**Lattice parameter c, density and mean nearest-neighbour distance of crystals of the WC type**

Here we compare 9 crystals of the WC type by their lattice parameter c, density and mean nearest-neighbour distance. All values come from calculations with revPBE in GPAW 26.7.0.

```json
[
  {"crystal": "AlRu", "c (Å)": 3.93, "density (g/cm³)": 7.4, "mean nearest-neighbour distance (Å)": 2.583},
  {"crystal": "NbP", "c (Å)": 3.35, "density (g/cm³)": 6.4, "mean nearest-neighbour distance (Å)": 2.553},
  {"crystal": "AlCo", "c (Å)": 3.83, "density (g/cm³)": 5.7, "mean nearest-neighbour distance (Å)": 2.490},
  {"crystal": "VAl", "c (Å)": 4.44, "density (g/cm³)": 4.4, "mean nearest-neighbour distance (Å)": 2.738},
  {"crystal": "RuRe", "c (Å)": 4.38, "density (g/cm³)": 16.5, "mean nearest-neighbour distance (Å)": 2.706},
  {"crystal": "TaN", "c (Å)": 2.91, "density (g/cm³)": 14.7, "mean nearest-neighbour distance (Å)": 2.245},
  {"crystal": "AlPt", "c (Å)": 3.99, "density (g/cm³)": 11.9, "mean nearest-neighbour distance (Å)": 2.641},
  {"crystal": "YTe", "c (Å)": 4.06, "density (g/cm³)": 6.0, "mean nearest-neighbour distance (Å)": 3.134},
  {"crystal": "HfS", "c (Å)": 3.47, "density (g/cm³)": 10.0, "mean nearest-neighbour distance (Å)": 2.627}
]
```

The mean nearest-neighbour distance and the lattice parameter c tend to rise together: a larger mean nearest-neighbour distance usually comes with a larger lattice parameter c. The tendency does not hold for NbP and AlCo. Although NbP has a larger mean nearest-neighbour distance (2.553 Å against 2.490 Å), its lattice parameter c is smaller than that of AlCo (3.35 Å against 3.83 Å). The lattice parameter c ranges from 2.91 Å for TaN to 4.44 Å for VAl. Compared with measurements, revPBE usually gives slightly larger volumes and therefore slightly lower densities.